For 11 crystals that contain cadmium, the table gives the band gap, volume per atom and shortest interatomic distance as calculated with PBEsol in the unnamed code. The mean atomic mass needs no calculation, since the formula fixes it.

```
crystal            structure  band gap (eV)  mean atomic mass (u)  volume per atom (Å³)  shortest distance (Å)
NaCdI3      cubic perovskite           0.00                103.22                 39.78                  2.919
CdIn2Te4                 I-4           0.80                121.78                 34.47                  2.803
CdIn2Se4               P-42m           0.88                 93.99                 28.23                  2.607
CdSe             zinc blende           0.48                 95.69                 28.12                  2.633
CdTe               rock salt           0.00                120.00                 27.01                  3.000
Cd3As2                 Pn-3m           0.00                 97.41                 25.40                  2.742
CdGa2Se4                 I-4           1.37                 81.11                 25.25                  2.422
CdGeAs2         chalcopyrite           0.13                 83.72                 24.96                  2.447
CdCu2GeSe4             I-42m           0.00                 78.50                 22.62                  2.382
CdSiP2          chalcopyrite           1.24                 50.61                 20.91                  2.255
Ti2CdC              P6_3/mmc           0.00                 55.04                 14.55                  2.094
```

Most crystals that have a higher mean atomic mass also show a larger shortest interatomic distance. The tendency does not hold for CdIn2Te4 and NaCdI3. With 121.78 u against 103.22 u, CdIn2Te4 has the higher mean atomic mass, yet its shortest interatomic distance (2.803 Å) is smaller than that of NaCdI3 (2.919 Å). At the top of the range for shortest interatomic distance stands CdTe with 3.000 Å. At the bottom stands Ti2CdC with 2.094 Å.

As a rule, PBEsol underestimates band gaps compared with measurement.